# A comparison of ionisation energy, electron affinity and band gap for films that contain hafnium

For this report, the ionisation energy, electron affinity and band gap of 8 films that contain hafnium were calculated with PBE using GPAW 26.7.0, and the results are collected in the following table. For the structures, I used geometries that had been relaxed earlier with PBEsol.

\begin{tabular}{lrrrrr}
\hline
crystal & crystal structure & film & ionisation energy (eV) & electron affinity (eV) & band gap (eV) \\
\hline
Hf3Sn2O10(100) & – & 9 Å, Sn at the surface & 5.485 & 4.9 & 0.6 \\
HfSnS4(110) & Imma & 7.7 Å & 6.157 & 5.2 & 0.9 \\
K2HfSb2S6(10-10) & P-3 & 17.6 Å & 4.055 & 2.4 & 1.6 \\
Hf2In2O7(010) & C2/m & 13.5 Å & 7.002 & 4.3 & 2.7 \\
Zr2Hf3O10(100) & – & 9 Å, Zr at the surface & 4.963 & 2.0 & 3.0 \\
HfO2(100) & P4\_2/nmc & 14.2 Å & 5.636 & 1.8 & 3.8 \\
Y2HfSiO7(010) & Cm & 9.2 Å & 5.662 & 1.7 & 3.9 \\
CaHfO2F2(11-20) & R3m & 7.4 Å & 5.618 & 1.5 & 4.2 \\
\hline
\end{tabular}

The electron affinity does not follow the ionisation energy in any obvious pattern across this set of crystals.